This table holds calculated values of the transverse speed of sound, longitudinal speed of sound, bulk modulus and Young's modulus for 10 crystals of space group P-1. All calculations used MACE-MPA-0 and were run in MACE.

```
crystal         transverse speed of sound (km/s)  longitudinal speed of sound (km/s)  bulk modulus (GPa)  Young's modulus (GPa)
Sc8AlInN10                                   5.5                               9.066              198.81                    342
Sc8GaInN10                                   5.1                               8.543              189.33                    317
Ti2GeSnO8                                    4.4                               7.922              193.16                    263
Hf2TiNbO8                                    3.4                               6.566              194.57                    220
Sr2ZrHfP4                                    3.1                               5.296               78.63                    122
PdPtAs4                                      2.3                               4.416               99.47                    116
MgZn2CoF8                                    3.1                               5.981               95.25                    108
Li3ScMo2As2O14                               3.1                               5.482               66.91                     91
Li3InMo2As2O14                               2.8                               5.157               66.86                     86
ZnAgP2HO7                                    2.2                               4.062               39.63                     51
```

In most cases, the crystal with the higher bulk modulus also has the higher Young's modulus. Against the tendency, the Young's modulus of Hf2TiNbO8 is lower than that of Sc8GaInN10 (220 GPa against 317 GPa), even though Hf2TiNbO8 has the higher bulk modulus (194.57 GPa against 189.33 GPa). The mean Young's modulus is 250 GPa among the 3 crystals that contain scandium and 138 GPa among all others. Sc8AlInN10 has the highest Young's modulus in the table, 342 GPa, and ZnAgP2HO7 the lowest, 51 GPa.